This table gives the band gap and isotopically pure lattice thermal conductivity at 300 K of 10 crystals that contain zinc. The figures were calculated, using PBEsol within VASP.

<table>
<tr><th>crystal</th><th>structure</th><th>band gap (eV)</th><th>lattice thermal conductivity at 300 K, single isotopes (W/(m K))</th></tr>
<tr><td>ZnS</td><td>P6_3mc</td><td>2.122</td><td>39.1</td></tr>
<tr><td>ZnBeS2</td><td>R3m</td><td>2.687</td><td>29.8</td></tr>
<tr><td>MgZn3S4</td><td>I-42m</td><td>2.347</td><td>20.2</td></tr>
<tr><td>ZnBeTe2</td><td>Pmc2_1</td><td>1.572</td><td>18.9</td></tr>
<tr><td>MgZnS2</td><td>I-42d</td><td>2.688</td><td>13.6</td></tr>
<tr><td>MgZn3Se4</td><td>P3m1</td><td>1.393</td><td>11.4</td></tr>
<tr><td>KZnP</td><td>P-6m2</td><td>0.827</td><td>5.8</td></tr>
<tr><td>ZnCd2Te3</td><td>Imm2</td><td>0.760</td><td>5.4</td></tr>
<tr><td>CsZnSb</td><td>P-6m2</td><td>0.440</td><td>2.1</td></tr>
<tr><td>KLiZnTe2</td><td>I-4m2</td><td>1.512</td><td>1.1</td></tr>
</table>

As a general trend, a crystal with a larger band gap tends to have a higher isotopically pure lattice thermal conductivity at 300 K too. Compare MgZnS2 with ZnS. The band gap is 2.688 eV for MgZnS2 and 2.122 eV for ZnS, so MgZnS2 has the larger band gap, but its isotopically pure lattice thermal conductivity at 300 K is lower: 13.6 W/(m K) against 39.1 W/(m K). The highest isotopically pure lattice thermal conductivity at 300 K in the table belongs to ZnS, at 39.1 W/(m K), and the lowest to KLiZnTe2, at 1.1 W/(m K).